Computed density and effective electron mass for a set of crystals of three elements

The following table gives calculated values for the density and effective electron mass of 12 crystals of three elements. The calculations were carried out in VASP with PBEsol.

```
crystal                     density (g/cm³)  electron mass (mₑ)
GeSn5N8 (R-3m)                        7.277                0.10
Ag3PS4 (Pmn2_1)                       4.861                0.19
CsPbCl3 (cubic perovskite)            4.192                0.25
Mg2ZnO3 (P3m1)                        3.780                0.29
Mg3BeO4 (P3m1)                        2.832                0.38
NaHO (Pbcm)                           2.327                0.43
LuYO3 (R3c)                           7.596                0.43
PtSnS4 (P-4m2)                        5.654                0.55
Zn5SnTe6 (P3m1)                       5.571                0.62
TiCdAs2 (R3m)                         5.150                1.30
Y2TeO2 (I4/mmm)                       6.022                1.97
CsNO3 (R3m)                           3.165                2.56
```

The density does not follow the effective electron mass in any clear way here.